The table covers 17 crystals of space group Pm. Each row gives the maximum zone-centre phonon frequency without LO shift, Young's modulus and longitudinal speed of sound as calculated with PET-OMAD-S in UPET.

| crystal | max. phonon at Γ, no LO shift (cm⁻¹) | Young's modulus (GPa) | longitudinal speed of sound (km/s) |
|---|---|---|---|
| HfSi7C8 | 885 | 297 | 8.97 |
| Sc2Al3Ga3N8 | 772 | 199 | 7.95 |
| HfTi2NbSi8 | 447 | 228 | 6.82 |
| Li6MoSiO8 | 879 | 91 | 6.21 |
| Zr3HfSi4 | 395 | 221 | 6.13 |
| ZrHf2TiSi4 | 412 | 223 | 5.84 |
| TaNbP2 | 423 | 147 | 5.45 |
| Ta2Nb2Si3Ge | 422 | 167 | 5.27 |
| Si5Sn3 | 462 | 81 | 5.05 |
| ZrHfPd2Si4 | 427 | 112 | 5.00 |
| TiPt3Si4 | 405 | 157 | 4.91 |
| PtIrSiGe | 399 | 197 | 4.59 |
| ScRh6Te2C2 | 742 | 84 | 4.38 |
| Al2GaInSb4 | 315 | 67 | 4.12 |
| Ge6Sn2TeSe7 | 189 | 60 | 3.53 |
| Cd3HgTe3S | 258 | 36 | 3.13 |
| Cd3Pt3Sn2 | 188 | 60 | 3.08 |

HfSi7C8 has the highest maximum zone-centre phonon frequency without LO shift in the table at 885 cm⁻¹, and Cd3Pt3Sn2 the lowest maximum zone-centre phonon frequency without LO shift at 188 cm⁻¹. There is a tendency for the longitudinal speed of sound to be higher where the maximum zone-centre phonon frequency without LO shift is higher. The trend breaks for ScRh6Te2C2 and Zr3HfSi4. Although ScRh6Te2C2 has the higher maximum zone-centre phonon frequency without LO shift of the two (742 cm⁻¹ and 395 cm⁻¹), its longitudinal speed of sound is lower, at 4.38 km/s against 6.13 km/s. HfSi7C8 and Li6MoSiO8 have nearly the same maximum zone-centre phonon frequency without LO shift (885 cm⁻¹ and 879 cm⁻¹), but clearly different longitudinal speeds of sound: 8.97 km/s and 6.21 km/s. Averaged over the 3 entries that contain tin, the maximum zone-centre phonon frequency without LO shift is 280 cm⁻¹. The remaining crystals average 513 cm⁻¹.